## Computed minimum optical phonon frequency, maximum zone-centre phonon frequency without LO shift and minimum direct gap for crystals that contain nitrogen

The minimum optical phonon frequency, maximum zone-centre phonon frequency without LO shift and minimum direct gap of the 13 crystals that contain nitrogen in the following table are calculated values, obtained with PBEsol as implemented in VASP.

| crystal | structure | min. optical phonon at Γ (cm⁻¹) | max. phonon at Γ, no LO shift (cm⁻¹) | minimum direct gap (eV) |
|---|---|---|---|---|
| Sc5AlN6 | Cm | 137 | 692.40 | 1.481 |
| GaAl3N4 | Cm | 182 | 710.81 | 3.456 |
| Sc2InN3 | Immm | 135 | 547.22 | 1.575 |
| Sc2AlN3 | Imm2 | 174 | 638.41 | 2.457 |
| YGaIn2N4 | Pm | 83 | 630.41 | 0.738 |
| YAl2InN4 | P3m1 | 52 | 770.76 | 1.310 |
| ScInN2 | P-4m2 | 160 | 588.06 | 1.918 |
| ZnBeGe2N4 | I-4 | 197 | 745.69 | 2.404 |
| Sc2InN3 | I-4m2 | 124 | 623.66 | 1.863 |
| Li4NF | R-3m | -66 | 641.94 | 0.732 |
| Ga2InN3 | Imm2 | 126 | 646.80 | 0.690 |
| MgGePN | P3m1 | 136 | 700.23 | 1.832 |
| CaBe2N2 | P-3m1 | 260 | 810.53 | 2.838 |

The minimum direct gap ranges from 0.690 eV for Ga2InN3 up to 3.456 eV for GaAl3N4. The minimum direct gap and the minimum optical phonon frequency tend to rise together: where the minimum direct gap is larger, the minimum optical phonon frequency is mostly higher too.

This is not without exceptions. YAl2InN4, whose minimum direct gap of 1.310 eV is larger than that of Ga2InN3 (0.690 eV), has a minimum optical phonon frequency of 52 cm⁻¹, which is lower than the 126 cm⁻¹ of Ga2InN3. The 6 crystals that contain indium have a mean minimum direct gap of 1.349 eV, while the remaining ones average 2.171 eV. The phonon frequencies are listed with imaginary values written as negative numbers, so any negative entry shows that the structure is unstable in this form.